**Band gap, volume per atom and density of crystals with the cubic perovskite structure that contain bromine**

The table below gives the band gap, volume per atom and density for 8 crystals with the cubic perovskite structure that contain bromine. All numbers come from PBE calculations run in VASP.

| crystal | band gap (eV) | volume per atom (Å³) | density (g/cm³) |
|---|---|---|---|
| MoBrF3 | 0.0 | 19.2 | 4.02 |
| ZnTlBr3 | 0.2 | 29.3 | 5.78 |
| NaTiBr3 | 0.0 | 29.8 | 3.46 |
| NaMgBr3 | 2.7 | 30.0 | 3.18 |
| NaSnBr3 | 0.5 | 39.9 | 3.17 |
| SrTlBr3 | 0.0 | 42.1 | 4.19 |
| NaSrBr3 | 3.0 | 42.5 | 2.74 |
| KSrBr3 | 3.7 | 42.9 | 2.84 |

- A mean band gap of 2.2 eV is found for the 3 crystals that contain strontium. The remaining crystals give a mean of 0.7 eV.
- Crystals with a larger band gap tend to have a lower density. This is a general trend and not a strict rule.
- One exception can be seen when ZnTlBr3 is compared with MoBrF3. ZnTlBr3 has the larger band gap, 0.2 eV against 0.0 eV. But its density is higher, 5.78 g/cm³ against 4.02 g/cm³.